So far, 14 crystals that contain yttrium have been calculated with PBE in VASP, and their formation energy and effective electron mass are listed in the table.

| crystal | formation energy (eV/atom) | electron mass (mₑ) |
|---|---|---|
| YBO3 (R-3c) | -2.28 | 0.8 |
| YSc3Al2N6 (Pm) | -1.49 | 0.5 |
| YAlO3 (R3) | -3.17 | 0.5 |
| RbYHf2O6 (P4/mmm) | -3.17 | 0.5 |
| NaYZr2O6 (Fm-3m) | -2.93 | 0.5 |
| YAlO3 (Cc) | -3.23 | 0.5 |
| Y2GeSnO7 (Cm) | -2.54 | 0.5 |
| YAl3Ga2N6 (Pmm2) | -0.74 | 0.4 |
| Y2InTlSe2O2 (Pmm2) | -1.64 | 0.4 |
| YAl3N4 (Pm) | -1.29 | 0.3 |
| Y3Sc4GaN8 (Pm) | -1.54 | 0.2 |
| YAl2InN4 (Pm) | -0.95 | 0.2 |
| YScGa2N4 (Cm) | -0.83 | 0.2 |
| YSc2In2N5 (Cmcm) | -0.92 | 0.2 |

Among these crystals, YAl3Ga2N6 has the highest formation energy (-0.74 eV/atom) and YAlO3 (Cc) the lowest (-3.23 eV/atom). As a rule, a larger effective electron mass goes along with a lower formation energy in this table. Against this trend, YAl3Ga2N6 has a larger effective electron mass than Y3Sc4GaN8 (0.4 mₑ and 0.2 mₑ), but its formation energy of -0.74 eV/atom is higher than the -1.54 eV/atom of Y3Sc4GaN8. One more exception appears for YBO3 and YAlO3 (R3). Even though YBO3 has the larger effective electron mass, 0.8 mₑ versus 0.5 mₑ for YAlO3 (R3), the formation energy of YBO3 is higher, with -2.28 eV/atom versus -3.17 eV/atom. On average, the formation energy comes to -2.71 eV/atom for the 7 crystals that contain oxygen, against -1.11 eV/atom for the rest.